## Band gap and mean nearest-neighbour distance calculated for crystals of 5 elements

The table lists the band gap and mean nearest-neighbour distance of 9 crystals of 5 elements, calculated with PBE in Quantum ESPRESSO. The column with the mean atomic mass follows from the formula alone.

| crystal | structure | band gap (eV) | mean atomic mass (u) | mean nearest-neighbour distance (Å) |
|---|---|---|---|---|
| ZrHfTi3W3Si8 | Pmm2 | 0.00 | 74.34 | 2.6233 |
| NaLiMg2Pd2H6 | P-3m1 | 0.00 | 24.79 | 1.8618 |
| K2Na2Pb2P3N | Fmm2 | 0.00 | 64.55 | 2.6273 |
| Ti8VAlC3N3 | P3m1 | 0.00 | 33.68 | 2.2012 |
| BaSr3Sc2Nb2O12 | P4mm | 0.80 | 43.40 | 2.1553 |
| BaSrZn2N2F2 | P2_1/m | 1.35 | 52.72 | 2.2970 |
| Ba2NaLiPd2H6 | P-3m1 | 1.38 | 43.62 | 2.0436 |
| SrHfTiPbO6 | I-4 | 2.60 | 61.72 | 2.1288 |
| CsKNaScF6 | Pmmm | 4.82 | 35.39 | 2.2586 |

Within this set, knowing the band gap of a crystal says little about its mean nearest-neighbour distance.